Calculated values of the band gap and mean nearest-neighbour distance for 9 crystals that contain sulfur are collected in the table. The calculations used AM05 in SIESTA 5.4.2.

```
crystal	structure	band gap (eV)	mean nearest-neighbour distance (Å)
MnCdSeS	R3m	0.00	2.64
ReTeS	F-43m	0.00	2.49
NaCu4S4	P-3m1	0.00	2.29
NbSO	Cmmm	0.00	2.17
MgPbSeS	R3m	0.90	2.78
Mg2Zn2Te2SeS	Pm	1.28	2.52
ZnCd3S4	Pm	1.45	2.44
Zn4SiS6	Cc	1.71	2.26
Zn2SeS	Ima2	1.74	2.35
```

Sorting by mean nearest-neighbour distance does not bring the band gap into any recognisable order for this set. Of all the crystals listed, MgPbSeS has the largest mean nearest-neighbour distance (2.78 Å) and NbSO the smallest (2.17 Å). Band gaps calculated with AM05 are usually smaller than measured ones.